This table covers 9 crystals of space group Pm that contain silicon. For each, the mean nearest-neighbour distance, band gap and lattice parameter c were computed with HSE06. The unnamed code was used.

| crystal | mean nearest-neighbour distance (Å) | band gap (eV) | c (Å) |
|---|---|---|---|
| Si5SnN8 | 1.746 | 4.59 | 7.8461 |
| Si3Ge2SnN8 | 1.770 | 4.12 | 7.9703 |
| Si2Ge3SnN8 | 1.785 | 3.79 | 8.0468 |
| SiGe4SnN8 | 1.817 | 3.45 | 8.1076 |
| MgMnCu4Si2S8 | 2.219 | 2.81 | 6.4624 |
| HfTi2MoSi4 | 2.480 | 0.00 | 6.5030 |
| HfTi2WSi4 | 2.481 | 0.00 | 6.4726 |
| HfTi2NiSi4 | 2.401 | 0.00 | 6.8261 |
| ZrHfTi2Si4 | 2.522 | 0.00 | 6.6954 |

When the crystals are compared, a larger band gap is usually matched by a smaller mean nearest-neighbour distance. A mean band gap of 0.00 eV is obtained for the 4 crystals that contain titanium. The remaining crystals give 3.75 eV.